Calculated elastic constant C11, static permittivity and electronic permittivity are given for 12 crystals of space group R-3, using PBEsol as implemented in Quantum ESPRESSO.

| crystal | C11 (GPa) | static relative permittivity | electronic relative permittivity |
|---|---|---|---|
| NaPF6 | 16 | 3.6 | 1.75 |
| NaAsF6 | 15 | 3.8 | 1.86 |
| LiPF6 | 34 | 5.7 | 1.91 |
| LiAsF6 | 31 | 5.7 | 2.06 |
| LiBiF6 | 30 | 6.3 | 2.46 |
| KAsF6 | 7 | 7.1 | 2.03 |
| CaMgC2O6 | 203 | 7.9 | 2.82 |
| NaSbO3 | 203 | 8.0 | 3.36 |
| Al3GaO6 | 429 | 9.9 | 3.38 |
| LiNbO3 | 219 | 21.9 | 4.50 |
| CdTiO3 | 291 | 21.9 | 5.78 |
| TiZnO3 | 337 | 25.7 | 5.87 |

- Among all entries, Al3GaO6 has the highest elastic constant C11 at 429 GPa, while KAsF6 has the lowest at 7 GPa.
- A higher electronic permittivity mostly goes with a higher elastic constant C11, though not in every case.
- For LiBiF6 and LiPF6, the trend is reversed: 2.46 against 1.91 in electronic permittivity, but 30 GPa against 34 GPa in elastic constant C11, so the elastic constant C11 of LiBiF6 is lower.